**Calculated values of density and mean nearest-neighbour distance across crystals that contain silver**

We compute the density and mean nearest-neighbour distance of 19 crystals that contain silver with PBE, using GPAW 26.7.0, and collect the results in the table below. The mean atomic mass does not come from the calculations but follows directly from the formula. With PBE, volumes tend to exceed measured values slightly, which lowers the densities slightly.

<table>
<tr><th>crystal</th><th>structure</th><th>density (g/cm³)</th><th>mean nearest-neighbour distance (Å)</th><th>mean atomic mass (u)</th></tr>
<tr><td>AgPt</td><td>R-3m</td><td>15.332</td><td>2.8203</td><td>151</td></tr>
<tr><td>CoAg</td><td>CsCl type</td><td>9.578</td><td>2.6582</td><td>83</td></tr>
<tr><td>NiCuAgSn</td><td>F-43m</td><td>9.281</td><td>2.7265</td><td>87</td></tr>
<tr><td>Cu2AgSn</td><td>F-43m</td><td>8.931</td><td>2.7744</td><td>88</td></tr>
<tr><td>In3Ag2AuSn2</td><td>Pm</td><td>8.469</td><td>2.8285</td><td>124</td></tr>
<tr><td>CuAgSn</td><td>half-Heusler</td><td>8.094</td><td>2.6838</td><td>97</td></tr>
<tr><td>Ag2B</td><td>rutile</td><td>7.957</td><td>2.2125</td><td>76</td></tr>
<tr><td>In2Ag</td><td>R3m</td><td>7.942</td><td>2.9602</td><td>113</td></tr>
<tr><td>MgCdAg2</td><td>P4/mmm</td><td>7.747</td><td>2.9122</td><td>88</td></tr>
<tr><td>In3CuAg2Sn2</td><td>Pm</td><td>7.680</td><td>2.7543</td><td>108</td></tr>
<tr><td>AlAg</td><td>P4/mmm</td><td>6.590</td><td>2.8772</td><td>67</td></tr>
<tr><td>Ag3Bi2SbS6</td><td>P-3m1</td><td>6.585</td><td>2.7979</td><td>88</td></tr>
<tr><td>Al4NiCu2Ag</td><td>Pmmm</td><td>6.005</td><td>2.5850</td><td>50</td></tr>
<tr><td>ScAgSe2</td><td>R-3m</td><td>5.790</td><td>2.7778</td><td>78</td></tr>
<tr><td>Ag3BSe3</td><td>R-3c</td><td>5.612</td><td>2.2794</td><td>82</td></tr>
<tr><td>MgAgF3</td><td>cubic perovskite</td><td>4.959</td><td>2.1583</td><td>38</td></tr>
<tr><td>Al3Ag</td><td>I4/mmm</td><td>4.608</td><td>2.8865</td><td>47</td></tr>
<tr><td>NaAg3Ge2S6</td><td>P1</td><td>3.993</td><td>2.3521</td><td>57</td></tr>
<tr><td>NaAgH2S2</td><td>Pccm</td><td>2.646</td><td>1.8215</td><td>33</td></tr>
</table>

A higher density mostly goes with a higher mean atomic mass in this set. The trend does not hold for CoAg and In2Ag. Although the density of CoAg is higher (9.578 g/cm³ against 7.942 g/cm³), its mean atomic mass is lower (83 u against 113 u). The lower density of In2Ag compared with CoAg, despite its heavier atoms, follows from the room those atoms take up: the volume per atom is 23.52 Å³ for In2Ag and 14.46 Å³ for CoAg. Density is mean atomic mass over volume per atom. NiCuAgSn and In3CuAg2Sn2 form another exception. NiCuAgSn has the higher density (9.281 g/cm³ versus 7.680 g/cm³), yet its mean atomic mass is lower (87 u versus 108 u). A larger volume per atom explains why In3CuAg2Sn2 is less dense than NiCuAgSn even with heavier atoms. Its 23.27 Å³ per atom exceeds the 15.60 Å³ of NiCuAgSn, and density depends on mean atomic mass divided by volume per atom. The table spans density values between 2.646 g/cm³, for NaAgH2S2, and 15.332 g/cm³, for AgPt.